Calculated data: band gaps of 8 crystals of three elements. Method: r2SCAN. Program: GPAW 26.7.0. Unlike the other columns, the mean atomic mass is derived from the formula.

| crystal | structure | mean atomic mass (u) | band gap (eV) |
|---|---|---|---|
| Bi2Te2Se | R-3m | 150.4 | 0.7 |
| CrSBr | Pmmn | 54.7 | 1.0 |
| ZrSeS | P3m1 | 67.4 | 1.1 |
| MoSeS | P-3m1 | 69.0 | 1.1 |
| ZnCdSe2 | P-4m2 | 83.9 | 1.3 |
| SnSeS | P3m1 | 76.6 | 1.4 |
| BiTeBr | P3m1 | 138.8 | 1.7 |
| BaTiO3 | cubic perovskite | 46.6 | 2.2 |

The largest band gap is that of BaTiO3, at 2.2 eV. The smallest band gap is that of Bi2Te2Se, at 0.7 eV. In this table, mean atomic mass and band gap show no clear relation. Mean band gap: 1.1 eV for the 5 crystals that contain selenium, 1.6 eV for the rest.